## Properties of crystals of space group Cmc2_1: density and mean nearest-neighbour distance

For 13 crystals of space group Cmc2_1, the density and mean nearest-neighbour distance were calculated with HSE06, using VASP, and are collected in the table. The mean atomic mass is derived from the chemical formula rather than from the calculations.

```
crystal   mean atomic mass (u)  density (g/cm³)  mean nearest-neighbour distance (Å)
CdHg2Se3                   125              7.1                                 2.66
K2S3                        35              2.1                                 2.51
Ga4SbAs3                    78              5.3                                 2.48
Zn3TeS2                     65              4.7                                 2.41
Ag2GeS3                     64              4.7                                 2.31
BaSrSnO4                    58              6.2                                 2.19
BaSnPbO4                    75              7.7                                 2.16
BaCaSnO4                    51              5.7                                 2.16
Si3Ge2C                     40              4.0                                 2.07
LaTaO4                      64              7.8                                 2.02
Si3GeC2                     30              3.8                                 1.99
Mg2PN3                      20              3.1                                 1.77
Si2N2O                      20              2.8                                 1.66
```

- Crystals with a higher mean atomic mass mostly have a larger mean nearest-neighbour distance as well.
- An exception is seen for BaSnPbO4 and K2S3: BaSnPbO4 has the higher mean atomic mass of the two (75 u against 35 u), yet its mean nearest-neighbour distance is smaller (2.16 Å against 2.51 Å).
- The largest mean nearest-neighbour distance in the table is found for CdHg2Se3 (2.66 Å), the smallest for Si2N2O (1.66 Å).